We calculated the density and volume per atom for 19 crystals of space group R-3m that contain rhodium, using PBEsol in VASP, and collected the results in the table that follows. Keep in mind that the mean atomic mass is fixed by the formula and isn't calculated.

\begin{tabular}{lrrr}
\hline
crystal & mean atomic mass (u) & density (g/cm³) & volume per atom (Å³) \\
\hline
Rh2W2C & 117.1 & 15.1 & 12.84 \\
Zr2AlRh4Bi & 103.8 & 10.3 & 16.75 \\
Zr2AlRh4As & 87.0 & 9.3 & 15.56 \\
Rh3Pb2Se2 & 125.9 & 10.8 & 19.44 \\
AlGaRh2 & 75.6 & 9.5 & 13.26 \\
RhRu4 & 101.4 & 12.6 & 13.40 \\
Ni4Rh & 67.5 & 10.0 & 11.23 \\
RhPb & 155.1 & 13.5 & 19.12 \\
Rh3Pb2S2 & 112.5 & 10.1 & 18.48 \\
Co2NiRh & 69.9 & 10.1 & 11.44 \\
Cu4AgRh & 77.5 & 8.4 & 15.30 \\
Al4Ni2Rh & 46.9 & 5.8 & 13.42 \\
LaRh3 & 111.9 & 10.6 & 17.60 \\
RhRu3 & 101.5 & 12.6 & 13.39 \\
CoRh & 80.9 & 11.0 & 12.21 \\
CrFeRh4Ge2 & 83.1 & 10.3 & 13.41 \\
Al2Cu5Rh & 59.3 & 8.0 & 12.30 \\
AlCo2Rh & 61.9 & 8.6 & 11.92 \\
PtRh & 149.0 & 17.3 & 14.26 \\
\hline
\end{tabular}

Of all the crystals here, the volume per atom is largest for Rh3Pb2Se2 (19.44 Å³) and smallest for Ni4Rh (11.23 Å³). There is a tendency here: where the mean atomic mass is higher, the volume per atom is usually larger too. An exception is Rh2W2C: its mean atomic mass is higher than that of Cu4AgRh (117.1 u against 77.5 u), yet its volume per atom is smaller (12.84 Å³ against 15.30 Å³). Averaged over the 3 crystals that contain lead, the volume per atom is 19.01 Å³. For the remaining ones it is 13.64 Å³.